## Defect formation energy and maximum shift of a host atom for a set of point defects in crystals that contain oxygen

For 8 point defects in crystals that contain oxygen, the defect formation energy and maximum shift of a host atom were calculated with PET-OMat-S+D3(BJ) using UPET, and the results are collected in the table below.

```
crystal     crystal structure                                      defect  defect formation energy (eV)  max. shift of a host atom (Å)
AlGaIn2O6               P-6m2         In-on-Ga antisite, cell of 40 atoms                         1.321                            0.1
LuScAlInO6                 R3         Al-on-Sc antisite, cell of 40 atoms                         1.974                            0.2
TiO2                     Pbcn           Li interstitial, cell of 25 atoms                        -1.508                            0.2
MgO                 rock salt           Li interstitial, cell of 55 atoms                         3.924                            0.2
Gd2O3                    Ia-3            O interstitial, cell of 41 atoms                         5.838                            0.3
NaAlSi2O6                C2/c                Al vacancy, cell of 39 atoms                        13.257                            0.3
Sc3GaO6                   R-3  Sc vacancy (site 1 of 2), cell of 39 atoms                        13.930                            0.5
RbLuSO                    R3m           Rb interstitial, cell of 29 atoms                         3.929                            0.7
```

A tendency can be observed for the maximum shift of a host atom to be larger in crystals whose defect formation energy is higher, though not without exceptions. The tendency does not hold for the Al vacancy in NaAlSi2O6 and the Rb interstitial in RbLuSO. The defect formation energy is 13.257 eV for the Al vacancy in NaAlSi2O6 and 3.929 eV for the Rb interstitial in RbLuSO, but the maximum shift of a host atom of the Al vacancy in NaAlSi2O6, 0.3 Å, is smaller than the 0.7 Å of the Rb interstitial in RbLuSO. The defect formation energy ranges from -1.508 eV for the Li interstitial in TiO2 to 13.930 eV for the Sc vacancy in Sc3GaO6.

Only neutral defects are treated, with energies defined relative to the pure elements as the source and sink of atoms.